### Outward shift of the neighbours and maximum shift of a host atom across indium vacancies

The table lists outward shift of the neighbours and maximum shift of a host atom for 8 indium vacancies. All values were calculated with PET-OMat-S in UPET 0.3.1.

```
crystal      crystal structure                                                defect  mean outward shift of neighbours (Å)  max. shift of a host atom (Å)
In5Sb2AsP2                 R3m   In vacancy (next to 1 P and 3 Sb), cell of 29 atoms                                  -0.5                          0.646
In2SbAs                   P3m1  In vacancy (next to 1 As and 3 Sb), cell of 35 atoms                                  -0.5                          0.530
GaIn4Sb5                   I-4                          In vacancy, cell of 29 atoms                                  -0.4                          0.505
LiTi2InO6                   R3                          In vacancy, cell of 39 atoms                                   0.1                          0.493
Al2In3As2P3                R3m            In vacancy (site 1 of 3), cell of 29 atoms                                  -0.3                          0.398
In6As5P                   P3m1            In vacancy (site 1 of 6), cell of 35 atoms                                  -0.3                          0.361
In3Ni2                   P-3m1           In vacancy (11-fold site), cell of 29 atoms                                  -0.1                          0.330
In2O3                     Ia-3            In vacancy (site 2 of 2), cell of 39 atoms                                   0.2                          0.233
```

The maximum shift of a host atom spans from 0.233 Å for the In vacancy in In2O3 to 0.646 Å for the In vacancy in In5Sb2AsP2. The outward shift of the neighbours and the maximum shift of a host atom tend to move in opposite directions. Crystals with a larger outward shift of the neighbours mostly have a smaller maximum shift of a host atom. Compare the In vacancy in LiTi2InO6 with the In vacancy in In6As5P. The outward shift of the neighbours of the In vacancy in LiTi2InO6 is larger, at 0.1 Å against -0.3 Å. The maximum shift of a host atom of the In vacancy in LiTi2InO6 is larger, at 0.493 Å against 0.361 Å. This breaks the trend. Split the table by whether the crystals contain antimony. The 3 that do average 0.560 Å in maximum shift of a host atom. The rest average 0.363 Å.